## Table of lattice parameter a and density for crystals of space group Fd-3m that contain carbon

For 7 crystals of space group Fd-3m that contain carbon I calculated the lattice parameter a and density with r2SCAN, running the calculations in the unnamed code. The table lists the results.

| crystal | a (Å) | density (g/cm³) |
|---|---|---|
| Sc2C | 9.4659 | 3.19 |
| Si2C | 8.0920 | 3.42 |
| Ti2C | 8.6206 | 4.47 |
| V2C | 8.0664 | 5.77 |
| Zr2C | 9.4277 | 6.17 |
| TaNbC2 | 8.9461 | 11.05 |
| Ta2C | 8.7294 | 14.93 |

The density and the lattice parameter a do not follow each other in any clear way here. Of all the crystals here, Sc2C has the largest lattice parameter a (9.4659 Å) and V2C the smallest lattice parameter a (8.0664 Å).